The table lists the band gap, shortest interatomic distance and density of 6 crystals of three elements. All values were calculated with r2SCAN+rVV10 in the unnamed plane-wave code.

```
crystal   structure  band gap (eV)  shortest distance (Å)  density (g/cm³)
Ba2HfO4      I4/mmm           3.76                   2.08             7.42
K2NiF4       I4/mmm           2.51                   1.99             3.45
Ba2TiO4      P4/mmm           2.36                   1.96             4.87
Bi2Te2Se       R-3m           0.51                   3.04             7.57
BaPtSb        P-6m2           0.00                   2.63             8.58
BaAlGe        P-6m2           0.00                   2.51             4.67
```

The density ranges from 3.45 g/cm³ for K2NiF4 to 8.58 g/cm³ for BaPtSb. The density and the shortest interatomic distance tend to rise together. A higher density usually comes with a larger shortest interatomic distance. An exception: Ba2HfO4 has a higher density than BaAlGe (7.42 g/cm³ against 4.67 g/cm³). Its shortest interatomic distance is smaller all the same (2.08 Å against 2.51 Å).